Below are band gap and longitudinal speed of sound for 6 crystals of four elements. These are calculated values, obtained with PBE in VASP.

```
crystal     structure  band gap (eV)  longitudinal speed of sound (km/s)
ZrHfCN           P3m1           0.00                                6.57
GaInSbP          P3m1           0.00                                4.10
Al5GaAs5P        Pmm2           1.32                                5.82
YAlIn2N4         Cmmm           0.32                                6.56
In2SiGeO7          Cm           2.24                                6.18
In6Sb2AsP3       P31m           0.00                                3.96
```

The longitudinal speed of sound does not follow the band gap in any clear way in these data.

Some of these crystals exist only on paper. Calculations like these cannot show whether all of them can be made.